Using BLYP in Quantum ESPRESSO 7.5, I worked out the band gaps for 10 crystals that contain tellurium, and these calculated values make up the table below. The geometries come from an earlier relaxation with r2SCAN. The mean atomic mass was not calculated but simply worked out from each formula.

| crystal | band gap (eV) | mean atomic mass (u) |
|---|---|---|
| MgTe (wurtzite) | 2.580 | 76 |
| MgTe (R3m) | 2.559 | 76 |
| MgTe (zinc blende) | 2.539 | 76 |
| MgZn2Te3 (P3m1) | 1.280 | 90 |
| Zn5TeSeS3 (Imm2) | 1.095 | 63 |
| MgTe (NiAs type) | 0.837 | 76 |
| CdPbTe2 (P3m1) | 0.832 | 144 |
| InTlTe2 (I4/mcm) | 0.616 | 144 |
| In4GeP2Te (I-42m) | 0.000 | 90 |
| HgPb2Te3 (Immm) | 0.000 | 166 |

Averaged over the 5 crystals that contain magnesium, the band gap is 1.959 eV, compared with 0.509 eV for the rest. In most cases a higher mean atomic mass goes with a smaller band gap. One exception concerns MgTe (wurtzite) and Zn5TeSeS3. The mean atomic mass is higher for MgTe (wurtzite) (76 u) than for Zn5TeSeS3 (63 u), while the band gap of MgTe (wurtzite), at 2.580 eV, is larger than that of Zn5TeSeS3, at 1.095 eV. Likewise, MgZn2Te3 has a higher mean atomic mass than MgTe (NiAs type) (90 u and 76 u respectively), but the band gap of MgZn2Te3 is larger, with 1.280 eV against 0.837 eV.